### Shear modulus, elastic constant C11 and effective hole mass of crystals of four elements

For 6 crystals of four elements, shear modulus, elastic constant C11 and effective hole mass were calculated with PBE, using VASP 6.6.1. The table gives the results.

```
crystal,structure,shear modulus (GPa),C11 (GPa),hole mass (mₑ)
NaCaLaI6,P312,7.11,24,0.871
Sc3CuTe2S3,P-62m,4.10,59,0.581
LiAgBrCl,P4/mmm,11.06,48,0.573
LaZnPO,P4/nmm,39.81,167,0.418
SrMgTeSe,R3m,20.86,66,0.408
ZnGaInTe4,I-4,16.11,42,0.196
```

Effective hole mass and shear modulus tend to move in opposite directions. A larger effective hole mass usually comes with a lower shear modulus. The tendency does not always hold. For LaZnPO, the effective hole mass is larger than for ZnGaInTe4 (0.418 mₑ against 0.196 mₑ), and still its shear modulus is higher (39.81 GPa against 16.11 GPa). Split the table into the 3 crystals that contain tellurium and the rest. The mean effective hole mass is 0.395 mₑ in the first group and 0.621 mₑ in the second.